The following table gives density, density of states near the Fermi level and volume per atom for 12 crystals that contain hafnium. The values were obtained from PBEsol calculations performed with GPAW. The mean atomic mass requires no calculation beyond the formula and is given for reference.

| crystal | structure | density (g/cm³) | mean atomic mass (u) | DOS within 0.2 eV of the Fermi level (states/eV per atom) | volume per atom (Å³) |
|---|---|---|---|---|---|
| Hf3Ta2 | P3m1 | 14.9 | 179.5 | 1.35 | 20.069 |
| Hf2W | Cmmm | 15.7 | 180.3 | 1.32 | 19.082 |
| HfCo3P2 | P6/mmm | 9.6 | 69.5 | 0.88 | 12.008 |
| HfVO4 | Cmmm | 7.3 | 48.9 | 0.59 | 11.192 |
| HfTa3Si2Ge2 | Pm | 11.9 | 115.3 | 0.55 | 16.123 |
| Hf4CuAg | C2/m | 12.8 | 147.6 | 0.48 | 19.098 |
| Hf2N | rutile | 13.5 | 123.7 | 0.42 | 15.157 |
| HfTi2NbN4 | P-6m2 | 8.6 | 52.9 | 0.42 | 10.159 |
| HfW3Si4 | Pmm2 | 11.5 | 105.3 | 0.42 | 15.223 |
| HfNiGe2 | Pmn2_1 | 10.1 | 95.6 | 0.39 | 15.700 |
| ZrHfN2 | P4/nmm | 10.7 | 74.4 | 0.30 | 11.589 |
| HfNb2Si6 | C222 | 6.6 | 59.2 | 0.23 | 14.855 |

Among the crystals listed, Hf3Ta2 has the largest volume per atom (20.069 Å³) and HfTi2NbN4 the smallest (10.159 Å³). Volume per atom and mean atomic mass broadly go together in this set, with a larger volume per atom usually matched by a higher mean atomic mass. The tendency does not hold for HfNiGe2 compared with Hf2N. Although the volume per atom of HfNiGe2 is larger, 15.700 Å³ as opposed to 15.157 Å³, its mean atomic mass of 95.6 u is lower than the 123.7 u of Hf2N.